Calculations with r2SCAN+SOC, carried out in VASP, provide the density of states near the Fermi level and net spin moment per atom of the 9 crystals with the Heusler structure listed in the table below. The crystal structures used in these calculations had previously been relaxed with r2SCAN. The column for the mean atomic mass is derived from the formula of each crystal rather than from the calculations.

\begin{tabular}{lrrr}
\hline
crystal & DOS within 0.2 eV of the Fermi level (states/eV per atom) & net moment per atom (μB) & mean atomic mass (u) \\
\hline
MnAlFe2 & 0.9 & 1.9 & 48 \\
ZnFeCo2 & 0.8 & 1.4 & 60 \\
MnCo2Pb & 0.7 & 1.4 & 95 \\
MnAlNi2 & 0.6 & 1.2 & 50 \\
InFeCo2 & 0.6 & 1.4 & 72 \\
MnCo2Sn & 0.5 & 1.3 & 73 \\
GaFeCo2 & 0.4 & 1.3 & 61 \\
MnAlRu2 & 0.4 & 0.5 & 71 \\
MnAlCu2 & 0.3 & 1.0 & 52 \\
\hline
\end{tabular}

The net spin moment per atom ranges from 0.5 μB for MnAlRu2 to 1.9 μB for MnAlFe2. As a general tendency, rather than a rule, the crystals with a higher density of states near the Fermi level are also those with a larger net spin moment per atom. MnAlNi2 departs from this tendency: its density of states near the Fermi level is higher than that of MnCo2Sn (0.6 states/eV per atom against 0.5 states/eV per atom), yet its net spin moment per atom is smaller (1.2 μB against 1.3 μB). Among the 4 crystals that contain iron, the net spin moment per atom averages 1.5 μB, whereas the remaining crystals average 1.1 μB.